### Point defects in crystals that contain carbon and their calculated defect formation energy, density of states near the Fermi level, outward shift of the neighbours and maximum shift of a host atom

This table covers 19 point defects in crystals that contain carbon. For each crystal it gives the defect formation energy, density of states near the Fermi level, outward shift of the neighbours and maximum shift of a host atom. The values come from calculations with PBEsol, run in the unnamed code.

| crystal | crystal structure | defect | defect formation energy (eV) | DOS within 0.4 eV of the Fermi level (states/eV per atom) | mean outward shift of neighbours (Å) | max. shift of a host atom (Å) |
|---|---|---|---|---|---|---|
| Si4Ge3C | P-43m | Ge-on-C antisite, cell of 64 atoms | −1.56 | 0.1 | 0.393 | 0.39 |
| Si2GeSnC2 | I-4m2 | Ge-on-Si antisite, cell of 30 atoms | 0.49 | 0.2 | 0.089 | 0.09 |
| LaBC | I4mm | B vacancy, cell of 23 atoms | 0.52 | 0.5 | −0.288 | 0.29 |
| Ti4Al2WC3 | R3m | Al-on-W antisite, cell of 40 atoms | 1.22 | 0.4 | −0.006 | 0.04 |
| Hf2Ti3C2N3 | R3m | C vacancy (site 2 of 2), cell of 39 atoms | 1.29 | 0.3 | 0.073 | 0.10 |
| ZrHfC2 | R-3m | C vacancy, cell of 27 atoms | 1.31 | 0.2 | 0.082 | 0.08 |
| WSiC2 | P6_3mc | W-on-Si antisite, cell of 32 atoms | 1.42 | 0.4 | 0.076 | 0.14 |
| Zr2CN | R-3m | C vacancy, cell of 27 atoms | 1.50 | 0.3 | 0.094 | 0.10 |
| Si5C3 | P3m1 | Si-on-C antisite (site 2 of 3), cell of 32 atoms | 1.64 | 0.1 | 0.278 | 0.73 |
| TiW2CN2 | P-6m2 | C-on-N antisite, cell of 24 atoms | 1.71 | 0.3 | −0.003 | 0.01 |
| TaNbSi2C4 | P3m1 | C vacancy (next to 3 Si and 1 Ta), cell of 31 atoms | 1.79 | 0.4 | −0.107 | 0.31 |
| Si3Ge7C4 | R3m | Ge vacancy (site 3 of 7), cell of 41 atoms | 2.28 | 0.2 | 0.361 | 0.46 |
| HfNbCN | R3m | N vacancy, cell of 27 atoms | 2.37 | 0.3 | 0.061 | 0.08 |
| WMo4C5 | Amm2 | C vacancy (site 1 of 3), cell of 29 atoms | 2.45 | 0.3 | 0.017 | 0.04 |
| Nb2W2CN3 | Pm | N vacancy (site 1 of 3), cell of 23 atoms | 3.48 | 0.3 | −0.002 | 0.10 |
| HfTi3CN3 | R3m | Ti vacancy (site 1 of 3), +4.5% biaxial strain in the (0001) plane, cell of 31 atoms | 3.65 | 0.3 | 0.100 | 0.12 |
| Ti2VCN2 | P3m1 | Ti vacancy (next to 6 N), cell of 23 atoms | 3.94 | 0.3 | 0.053 | 0.12 |
| Hf2Ta3C5 | Immm | Ta vacancy (site 2 of 2), cell of 29 atoms | 5.54 | 0.2 | 0.050 | 0.07 |
| Hf4TiC5 | R-3m | Ti vacancy, cell of 39 atoms | 9.37 | 0.3 | 0.075 | 0.08 |

The largest outward shift of the neighbours belongs to the Ge-on-C antisite in Si4Ge3C. The smallest outward shift of the neighbours belongs to the B vacancy in LaBC. Where the density of states near the Fermi level is higher, the outward shift of the neighbours is usually smaller. The C vacancy in Zr2CN and the Ta vacancy in Hf2Ta3C5 go against this tendency. The density of states near the Fermi level of the C vacancy in Zr2CN is higher, at 0.3 states/eV per atom against 0.2 states/eV per atom. Yet its outward shift of the neighbours is larger, at 0.094 Å against 0.050 Å. The comparison of the W-on-Si antisite in WSiC2 with the C-on-N antisite in TiW2CN2 also runs against the tendency. The density of states near the Fermi level is 0.4 states/eV per atom for the W-on-Si antisite in WSiC2 and 0.3 states/eV per atom for the C-on-N antisite in TiW2CN2, so it is higher for the W-on-Si antisite in WSiC2. The outward shift of the neighbours is 0.076 Å for the W-on-Si antisite in WSiC2 and −0.003 Å for the C-on-N antisite in TiW2CN2, so it is larger for the W-on-Si antisite in WSiC2. 3 crystals in the table contain germanium. Their mean outward shift of the neighbours is 0.281 Å. The mean for the other crystals is 0.035 Å.

Every defect is neutral. The pure elements serve as the source and sink of the exchanged atoms.